### Table of band gap, formation energy, density and lattice parameter b for crystals of space group P1

This section reports calculated values of the band gap, formation energy, density and lattice parameter b for 10 crystals of space group P1. All calculations were carried out in the unnamed plane-wave code at the r2SCAN+rVV10 level.

```
crystal      band gap (eV)  formation energy (eV/atom)  density (g/cm³)  b (Å)
Y2TaNbO8             3.159                      −3.482              6.8   5.18
Sc3AlGa4O12          3.842                      −2.893              4.7   6.42
Ge2SnPbF8            4.016                      −2.368              5.5   5.31
ScNb2VB4             0.000                      −0.736              6.1   6.21
W3Te2S4              1.029                      −0.674              8.2   5.67
Zn2HgS3              1.146                      −0.629              6.1   6.81
Zn2HgSe3             0.636                      −0.499              7.1   7.13
Al2GaSbAsP           1.406                      −0.448              4.1   7.03
Zn2HgTe3             0.522                      −0.289              7.3   7.64
Ge2SeS               1.161                      −0.269              4.7   7.42
```

The highest formation energy in the table belongs to Ge2SeS (−0.269 eV/atom), whereas the lowest formation energy is found for Y2TaNbO8 (−3.482 eV/atom). The data suggest that lattice parameter b and formation energy are linked, in the sense that a higher formation energy is mostly found together with a larger lattice parameter b.

The trend does not hold for all pairs. The lattice parameter b of Sc3AlGa4O12 is larger than that of W3Te2S4 (6.42 Å against 5.67 Å), but its formation energy is lower (−2.893 eV/atom against −0.674 eV/atom). The 3 crystals that contain mercury have a mean formation energy of −0.472 eV/atom, compared with −1.553 eV/atom for the remaining ones. Descending one group of the periodic table in the series Zn2HgS3 −0.629 eV/atom, Zn2HgSe3 −0.499 eV/atom, Zn2HgTe3 −0.289 eV/atom, the formation energy increases at every step.